### Band gaps across crystals that contain phosphorus

This entry covers 9 crystals that contain phosphorus. Their band gaps come from PBE0@PBE calculations run in GPAW 26.7.0. Before these calculations, all structures had been relaxed with r2SCAN. Keep in mind that the mean atomic mass comes straight from the formula, not from the calculations.

| crystal | structure | band gap (eV) | mean atomic mass (u) |
|---|---|---|---|
| AlIn4As4P | Cm | 1.450 | 81.7 |
| AlIn3SbAsP2 | Cm | 1.461 | 78.8 |
| AlIn2SbP2 | Imm2 | 1.598 | 73.4 |
| CdP2 | I4_122 | 1.946 | 58.1 |
| CaP2C | R-3m | 1.981 | 28.5 |
| Al2BAsP2 | Imm2 | 2.255 | 33.6 |
| Al2AsP | F-43m | 2.759 | 40.0 |
| B4PN3 | Cm | 2.969 | 14.5 |
| InPO4 | Pnma | 5.640 | 35.0 |

A higher mean atomic mass tends to come with a smaller band gap in this table. It does not hold for Al2AsP and CaP2C. Here the crystal with the higher mean atomic mass, Al2AsP (40.0 u against 28.5 u), is also the one whose band gap is larger (2.759 eV against 1.981 eV).